## Table of calculated change in volume per atom and distance to the site's neighbours: point defects in crystals that contain silicon

This table gives calculated values, not measured ones: the change in volume per atom and distance to the site's neighbours of 13 point defects in crystals that contain silicon, obtained with PBEsol in Quantum ESPRESSO 7.5.

```
crystal    crystal structure                                         defect  change in volume (%)  mean distance to neighbours (Å)
Ca2Si                   Pnma                     Co-doped, cell of 24 atoms                -3.809                            2.492
MoSi2                 P6_222                      V-doped, cell of 27 atoms                -0.634                            2.574
PtSi                    Pnma                                         25% Pd                -0.484                            2.657
ScInSi2O7                 C2                      N-doped, cell of 33 atoms                 0.619                            1.681
Si2GeSn                P-4m2  25% Mg, +2% biaxial strain in the (001) plane                 0.855                            2.591
TiSiO4                  Cmmm                                        6.25% F                 0.950                            2.038
TaNbSi2C4               P3m1                     Ga-doped, cell of 32 atoms                 1.086                            2.048
NiSi                    Pnma                                       6.25% As                 1.123                            2.459
TiSiC2                P6_3mc                     Sc-doped, cell of 32 atoms                 1.287                            2.137
Ni3Si                 P4/mmm  25% Sb, +2% biaxial strain in the (001) plane                 3.536                            2.549
Ni2SiO4               spinel                     In-doped, cell of 28 atoms                 4.548                            2.033
SiC                       Cm                                       16.7% Sb                 6.645                            2.117
Si5Ge3                 P-43m                                         20% Sb                 8.089                            2.634
```

Across these crystals, knowing the distance to the site's neighbours tells little about the change in volume per atom. Si5Ge3 with 20% Sb has the largest change in volume per atom in the table, at 8.089 %, and Co-doped Ca2Si the smallest, at -3.809 %. The distance to the site's neighbours hardly separates PtSi with 25% Pd (2.657 Å) from Si5Ge3 with 20% Sb (2.634 Å), while the change in volume per atom does: -0.484 % against 8.089 %.